**Computed density of states near the Fermi level, formation energy and density of selected crystals that contain silicon**

The table lists the density of states near the Fermi level, formation energy and density of 9 crystals that contain silicon, calculated with rev-vdW-DF2 in VASP.

| crystal | structure | DOS within 0.2 eV of the Fermi level (states/eV per atom) | formation energy (eV/atom) | density (g/cm³) |
|---|---|---|---|---|
| Ti2Si3C5 | R3m | 0.3 | 0.288 | 3.5 |
| SiSnC2 | Pmm2 | 0.3 | 0.699 | 4.8 |
| Si6O | P-31m | 0.4 | 0.291 | 3.1 |
| Cu2SiSnO4 | Cm | 0.5 | −0.986 | 4.6 |
| SiSbI | P3m1 | 0.5 | 0.048 | 5.3 |
| NiSiP2Se6 | C2 | 0.5 | −0.053 | 4.7 |
| ZrNb2PdSi4 | Pm | 0.5 | −0.495 | 6.4 |
| Nb3Ni3Si2GeSn | Pm | 0.6 | −0.335 | 7.4 |
| HfV3Si4 | Pm | 0.8 | −0.440 | 6.5 |

Across the table, density of states near the Fermi level and density tend to increase together: crystals with a higher density of states near the Fermi level mostly have a higher density. The tendency does not hold for Cu2SiSnO4 relative to SiSnC2: with 0.5 states/eV per atom against 0.3 states/eV per atom, Cu2SiSnO4 has the higher density of states near the Fermi level, but its density of 4.6 g/cm³ is lower than that of SiSnC2, 4.8 g/cm³. Nb3Ni3Si2GeSn has the highest density in the table (7.4 g/cm³), and Si6O the lowest density (3.1 g/cm³).